Calculated net spin moments per atom of crystals of four elements

The values in the table were not taken from experiment but calculated with revPBE+U in the unnamed code: they gave the net spin moments per atom of 8 crystals of four elements. We took the crystal structures as previously relaxed with PBEsol. Only the mean atomic mass was independent of the calculations, being fixed by the formula of each crystal.

| crystal | net moment per atom (μB) | mean atomic mass (u) |
|---|---|---|
| Lu2Fe3Ru3Si4 (P2/m) | 0.357 | 77.8 |
| Gd2Fe3Ru3Si4 (P2/m) | 1.517 | 74.8 |
| La2Fe3Ru3Si4 (P2/m) | 0.337 | 71.7 |
| Y2Fe3Ru3Si4 (P2/m) | 0.355 | 63.4 |
| AlFeBi2O6 (Fm-3m) | 0.500 | 59.7 |
| Nd2AlFeO6 (Fm-3m) | 1.100 | 46.7 |
| Ce2AlFeO6 (Fm-3m) | 0.695 | 45.9 |
| Sc2AlFeO6 (Fm-3m) | 0.495 | 26.9 |

In this set, the net spin moment per atom ranged from 0.337 μB for La2Fe3Ru3Si4 to 1.517 μB for Gd2Fe3Ru3Si4. Knowing the mean atomic mass of a crystal in this set did not tell us much about its net spin moment per atom.